**Films with (0001) faces: electron affinity, ionisation energy and band gap**

For 13 films with (0001) faces I calculated the electron affinity, ionisation energy and band gap with PBEsol, using GPAW. The results are in the table below. All structures come from an earlier relaxation with PBE.

| crystal | crystal structure | film | electron affinity (eV) | ionisation energy (eV) | band gap (eV) |
|---|---|---|---|---|---|
| Al2O3(0001) | R-3c | 6.6 Å | 2.07 | 7.00 | 4.925 |
| SiO2(0001) | P3_121 | 5.5 Å | 4.86 | 8.31 | 3.449 |
| MgGeO3(0001) | R-3 | 4.6 Å | 1.79 | 5.08 | 3.295 |
| AlGaO3(0001) | R-3 | 4.5 Å | 3.20 | 5.89 | 2.686 |
| In2S3(0001) | R-3c | 8.9 Å | 5.14 | 6.85 | 1.704 |
| GaInO3(0001) | R-3 | 14.3 Å | 4.69 | 6.23 | 1.542 |
| Ge3N4(0001) | P6_3/m | 6.2 Å | 5.05 | 6.09 | 1.040 |
| SrMgCdP2(0001) | – | 15 Å, Mg at the surface | 2.85 | 3.86 | 1.017 |
| Si(0001) | P6_3/mmc | 12.7 Å, H-capped | 3.65 | 4.41 | 0.754 |
| SrZnCdP2(0001) | – | 15 Å, Zn at the surface | 4.58 | 5.00 | 0.414 |
| SiSn(0001) | P-6m2 | 7.0 Å, H-capped | 4.17 | 4.54 | 0.368 |
| In2Se3(0001) | R-3c | 12.6 Å | 5.93 | 6.18 | 0.245 |
| Ge4H(0001) | – | 13 Å, H-capped, H at the surface | 4.04 | 4.19 | 0.148 |

Band gap ranges from 0.148 eV for Ge4H(0001) up to 4.925 eV for Al2O3(0001). On the whole, ionisation energy rises with band gap in this table, with some exceptions. SrMgCdP2(0001) does not fit the trend. Compared with In2Se3(0001), its band gap is larger (1.017 eV against 0.245 eV), while its ionisation energy is lower (3.86 eV against 6.18 eV). MgGeO3(0001) and GaInO3(0001) likewise do not fit. Of the two, MgGeO3(0001) has the larger band gap, 3.295 eV as opposed to 1.542 eV, yet I get an ionisation energy of 5.08 eV for MgGeO3(0001), which is lower than the 6.23 eV of GaInO3(0001).